The table lists the bulk modulus, mean nearest-neighbour distance, minimum optical phonon frequency and Young's modulus of 9 crystals of space group C2 that contain arsenic. All values were calculated with MACE-MPA-0 in MACE.

```
crystal      bulk modulus (GPa)  mean nearest-neighbour distance (Å)  min. optical phonon at Γ (cm⁻¹)  Young's modulus (GPa)
Nb8AsP7                     201                                 2.52                           108.91                  271.3
TaGaAs                      200                                 2.64                            83.30                  216.8
HfTiGa2As2                  101                                 2.70                            53.77                  142.9
Al2B3As5                     83                                 2.18                           108.14                  106.8
Ga6AsP5                      80                                 2.39                            90.91                  108.0
Al8Sb4As3P                   63                                 2.50                            61.72                   78.6
Mg2SiSnAs4                   61                                 2.49                            49.52                   55.5
Ga3In2As5                    56                                 2.53                            66.97                   65.8
In4B2Sb3As3                  53                                 2.37                            42.34                   50.8
```

Nb8AsP7 has the highest minimum optical phonon frequency here, 108.91 cm⁻¹. In4B2Sb3As3 has the lowest, 42.34 cm⁻¹. The Young's modulus and the minimum optical phonon frequency tend to go together. A higher Young's modulus mostly comes with a higher minimum optical phonon frequency. Compare TaGaAs with Al2B3As5. The Young's modulus of TaGaAs is higher, 216.8 GPa against 106.8 GPa. But the minimum optical phonon frequency of TaGaAs is lower, 83.30 cm⁻¹ against 108.14 cm⁻¹.